I calculated the lattice parameter a and shear modulus of 7 crystals of space group P-3 with MACE-MPA-0 in MACE. The results are in the table.

| crystal | a (Å) | shear modulus (GPa) |
|---|---|---|
| Mg4As2O9 | 5.07 | 51 |
| BaLi2MgAs2O8 | 5.25 | 48 |
| K2Si2Pb2O7 | 5.73 | 21 |
| Na2TeO3 | 5.84 | 16 |
| K3NaTe2O6 | 6.23 | 14 |
| K2TiSb2S6 | 6.76 | 13 |
| La2Br3Cl3 | 7.91 | 15 |

In most cases, the crystal with the higher shear modulus has the smaller lattice parameter a. La2Br3Cl3 and K3NaTe2O6 go against this. The shear modulus of La2Br3Cl3 is higher (15 GPa against 14 GPa), but its lattice parameter a is larger (7.91 Å against 6.23 Å).